The table below lists the density, mean nearest-neighbour distance and formation energy of 18 crystals that contain germanium, all calculated with SevenNet-0 in SevenNet 0.13.0.

| crystal | density (g/cm³) | mean nearest-neighbour distance (Å) | formation energy (eV/atom) |
|---|---|---|---|
| GeO2 (P4_12_12) | 3.676 | 1.763 | -1.662 |
| TiGe2O6 (C2) | 3.261 | 1.763 | -2.132 |
| Li4MgZnSiGeO8 (Pm) | 3.302 | 1.815 | -2.267 |
| SiGe3O8 (Immm) | 5.564 | 1.854 | -1.884 |
| SiGeSn2O8 (P2) | 6.199 | 1.868 | -1.864 |
| MgGeO3 (R-3) | 4.764 | 1.919 | -2.163 |
| NbInGe2O6 (Amm2) | 5.018 | 1.941 | -1.719 |
| HfGeSn2O8 (Cm) | 6.365 | 1.994 | -2.073 |
| CsLaGe2O6 (P4/mmm) | 6.943 | 2.118 | -1.960 |
| Si7Ge (Cm) | 2.692 | 2.370 | -0.004 |
| Pt4Si3Ge (Pmc2_1) | 12.190 | 2.426 | -0.634 |
| MgFeGe (P-62m) | 5.620 | 2.541 | -0.218 |
| MgGeP2 (R-3m) | 3.764 | 2.571 | -0.248 |
| V2W2Si5Ge3 (Pm) | 8.222 | 2.579 | -0.288 |
| ScFeGe (P-62m) | 6.003 | 2.589 | -0.623 |
| YAuGe (P6_3mc) | 9.287 | 2.781 | -0.858 |
| CsLaAl2Ge2 (Pmm2) | 4.778 | 2.822 | -0.279 |
| Th2SiGeTe2 (P4/nmm) | 8.374 | 3.083 | -0.972 |

The highest formation energy in the table belongs to Si7Ge (-0.004 eV/atom), the lowest to Li4MgZnSiGeO8 (-2.267 eV/atom). Crystals with a larger mean nearest-neighbour distance tend to have a higher formation energy as well, though the rule is not without exceptions.

Exceptions exist, and Th2SiGeTe2 and Si7Ge provide one. Although Th2SiGeTe2 has the larger mean nearest-neighbour distance of the two, 3.083 Å against 2.370 Å, its formation energy of -0.972 eV/atom is lower than that of Si7Ge, -0.004 eV/atom. HfGeSn2O8 and GeO2 also do not follow the tendency. With 1.994 Å, the mean nearest-neighbour distance of HfGeSn2O8 is larger than the 1.763 Å of GeO2, while the formation energy of HfGeSn2O8, -2.073 eV/atom, is lower than that of GeO2, -1.662 eV/atom. If we separate the 9 crystals that contain oxygen from the rest, the mean formation energy is -1.969 eV/atom in the first group and -0.458 eV/atom in the second.